Band gap, density and volume per atom of crystals of space group P6_3mc

For 13 crystals of space group P6_3mc the table gives band gap, density and volume per atom. The numbers were calculated with PBEsol, run in GPAW 26.7.0. Unlike the other columns, the mean atomic mass is fixed by the formula rather than calculated.

```
crystal   band gap (eV)  mean atomic mass (u)  density (g/cm³)  volume per atom (Å³)
TaSiC2              0.0                 58.26             7.93                  12.2
ZnBeS2              2.7                 34.63             3.44                  16.7
MgS                 3.3                 28.18             2.08                  22.5
Si3GeC2             0.0                 30.15             3.85                  13.0
HgTe                0.0                164.09             7.88                  34.6
SiGe3               0.2                 61.49             4.61                  22.1
AlTlCO              0.0                 64.84             8.10                  13.3
CuTeCN              1.4                 54.29             3.97                  22.7
MgZnO2              1.6                 30.42             4.26                  11.9
BeAgSb              0.0                 79.55             6.89                  19.2
GeC                 2.0                 42.32             5.86                  12.0
CuCSN               1.9                 30.41             3.02                  16.7
Ga2InSb3            0.0                103.26             5.62                  30.5
```

A higher density usually comes with a smaller band gap here, with some exceptions. GeC breaks this: its density is higher than that of Si3GeC2, 5.86 g/cm³ against 3.85 g/cm³, yet its band gap is larger, 2.0 eV against 0.0 eV. The 3 crystals that contain sulfur have a mean band gap of 2.6 eV. For the others it is 0.5 eV.